The table lists the Young's modulus and density of 11 crystals of space group P4/mmm, which I calculated with PET-OMAD-S in UPET.

```
crystal      Young's modulus (GPa)  density (g/cm³)
ZrNbCN                      376.17            7.589
ScAlIr2                     260.70           12.880
CaMg2PN                     155.18            2.714
Mg2SeS                      114.81            3.522
MgSc2AlAg4                   81.57            6.683
Li4SeS                       67.27            2.363
Li2Mg3As2Se                  63.88            3.543
Ba2SeS                       55.99            4.760
BaSrBi6                      50.08            9.698
Y2InPdPb4                    45.29           10.318
LiBi                         39.86            7.765
```

I find no clear link between the Young's modulus and the density in this set. The Young's modulus ranges from 39.86 GPa for LiBi to 376.17 GPa for ZrNbCN.